**Results for point defects in crystals that contain nitrogen: maximum gap near the Fermi level, maximum atomic spin moment and distance to the site's neighbours**

Listed below are the calculated maximum gap near the Fermi level, maximum atomic spin moment and distance to the site's neighbours of 7 point defects in crystals that contain nitrogen. All values come from PBE calculations carried out in VASP 6.6.1.

```
crystal    crystal structure                      defect  max. gap near the Fermi level (eV)  max. spin moment of an atom (μB)  mean distance to neighbours (Å)
Si2GeN4               P2_1/m   S-doped, cell of 28 atoms                                1.63                              0.09                           2.1787
Si2PbN4                I-42d  In-doped, cell of 28 atoms                                0.95                              0.06                           2.1223
Ge3N4                  I-43d  In-doped, cell of 28 atoms                                1.21                              0.07                           2.0998
AlN              zinc blende                     3.7% Zn                                2.99                              0.11                           2.0244
ZnAl6SnN8                 Pm   C-doped, cell of 32 atoms                                2.24                              0.14                           2.0057
YScAl4N6                  Cm                     8.33% C                                1.61                              0.32                           1.9831
Al5GaN6                 P31m   C-doped, cell of 36 atoms                                2.87                              0.28                           1.9700
```

In most cases, the crystals with a larger distance to the site's neighbours are those with a smaller maximum atomic spin moment. An exception is found in S-doped Si2GeN4 and In-doped Si2PbN4: although the distance to the site's neighbours of S-doped Si2GeN4 is larger (2.1787 Å against 2.1223 Å), its maximum atomic spin moment is larger than that of In-doped Si2PbN4 (0.09 μB against 0.06 μB). The mean distance to the site's neighbours is 1.9958 Å for the 4 crystals that contain aluminium and 2.1336 Å for the others.